## Crystals of space group Immm: bulk modulus and minimum optical phonon frequency

The following table gives calculated values of bulk modulus and minimum optical phonon frequency for 20 crystals of space group Immm. All values were obtained with PBEsol in VASP.

| crystal | bulk modulus (GPa) | min. optical phonon at Γ (cm⁻¹) |
|---|---|---|
| WB4 | 302 | 315.25 |
| Ti2VC3 | 286 | 239.80 |
| HfTi2C3 | 258 | 215.76 |
| TiNb2C3 | 304 | 192.42 |
| WMo3Si8 | 223 | 177.86 |
| ZrHf2C3 | 249 | 149.18 |
| Ta2WMo | 254 | 147.02 |
| Ta2VC3 | 331 | 143.60 |
| Zr2AlSi2 | 141 | 131.14 |
| VAu2 | 172 | 117.21 |
| K2PdO2 | 57 | 98.48 |
| Hf2AlSi2 | 149 | 91.50 |
| AgW3 | 264 | 86.51 |
| KNi2Sb2P2 | 71 | 60.58 |
| Li2AgCl3 | 41 | 44.77 |
| Y2ScN3 | 181 | 41.47 |
| Ag5I2Cl3 | 52 | 19.58 |
| Ba2PdO3 | 100 | −82.93 |
| Sr2PdO3 | 110 | −136.07 |
| Ca2PdO3 | 124 | −189.03 |

The table shows a broad tendency for the minimum optical phonon frequency to follow the bulk modulus: where the bulk modulus is higher, the minimum optical phonon frequency is usually higher too. One departure concerns Ta2VC3 and HfTi2C3. With a bulk modulus of 331 GPa, Ta2VC3 exceeds HfTi2C3 (258 GPa), while its minimum optical phonon frequency, at 143.60 cm⁻¹, is lower than that of HfTi2C3, at 215.76 cm⁻¹.

The comparison of Y2ScN3 with K2PdO2 likewise departs from the trend. Here Y2ScN3 exhibits the higher bulk modulus (181 GPa versus 57 GPa), yet its minimum optical phonon frequency of 41.47 cm⁻¹ is lower than the 98.48 cm⁻¹ found for K2PdO2. A mean bulk modulus of 286 GPa is found for the 5 crystals that contain carbon, as against 149 GPa for the rest of the table. The series Ca2PdO3 124 GPa, Sr2PdO3 110 GPa, Ba2PdO3 100 GPa, in which one element descends its group, shows a bulk modulus that decreases throughout. Of the crystals listed, Ta2VC3 has the highest bulk modulus, at 331 GPa, and Li2AgCl3 the lowest bulk modulus, at 41 GPa. By the usual convention, imaginary phonon frequencies appear in the table as negative numbers. Any such entry signals that the structure is unstable in this arrangement.